For 6 crystals of the NiAs type, lattice parameter a, density of states near the Fermi level and Fermi velocity were computed with optB88-vdW, using SIESTA 5.4.2, and are collected below. Unlike the other columns, the mean atomic mass was not obtained from the calculations. It follows from the formula.

| crystal | a (Å) | DOS within 0.2 eV of the Fermi level (states/eV per atom) | mean Fermi velocity (×10⁵ m/s) | mean atomic mass (u) |
|---|---|---|---|---|
| HgTe | 4.299 | 0.407 | 5.771 | 164.09 |
| ScTe | 4.168 | 0.803 | 3.294 | 86.28 |
| ScSe | 3.820 | 0.672 | 3.610 | 61.96 |
| NbN | 2.990 | 0.212 | 4.310 | 53.46 |
| ScS | 3.621 | 0.612 | 3.603 | 38.51 |
| KS | 3.782 | 1.192 | 2.648 | 35.58 |

On the whole, mean atomic mass and lattice parameter a rise together. Where the mean atomic mass is higher, the lattice parameter a is mostly larger too. An exception is NbN against KS. Its mean atomic mass is higher (53.46 u against 35.58 u), yet its lattice parameter a is smaller (2.990 Å against 3.782 Å).